The table lists mean nearest-neighbour distance and surface energy for 14 films with (010) faces, calculated with EAM in LAMMPS.

| crystal | crystal structure | film | mean nearest-neighbour distance (Å) | surface energy (J/m²) |
|---|---|---|---|---|
| TiTa(010) | Cmmm | 6.9 Å | 2.802 | 1.7 |
| TiMo(010) | Cmmm | 4.6 Å | 2.735 | 1.8 |
| ZrTa(010) | Cmmm | 11.9 Å | 2.913 | 1.6 |
| TaWMo2(010) | Cmm2 | 11.4 Å | 2.733 | 2.2 |
| Fe3Co(010) | Immm | 7.9 Å | 2.445 | 1.6 |
| AgMo4(010) | Fmmm | 4.4 Å | 2.698 | 1.8 |
| CuAu(010) | C2/m | 5.5 Å | 2.583 | 1.4 |
| TiTa3(010) | Cmmm | 9.3 Å | 2.808 | 1.8 |
| AgAu3(010) | C2/m | 4.3 Å | 2.672 | 1.2 |
| Ta2W(010) | Fmmm | 6.9 Å | 2.772 | 2.2 |
| Al3Ag(010) | C2/m | 7.4 Å | 2.774 | 1.1 |
| TiTaW2(010) | Cmm2 | 4.6 Å | 2.739 | 2.1 |
| TiW4(010) | Fmmm | 4.5 Å | 2.722 | 2.3 |
| Fe4Ni(010) | Fmmm | 5.9 Å | 2.440 | 1.6 |

The largest mean nearest-neighbour distance belongs to ZrTa(010) (2.913 Å), the smallest to Fe4Ni(010) (2.440 Å). No clear trend links the surface energy to the mean nearest-neighbour distance in these crystals.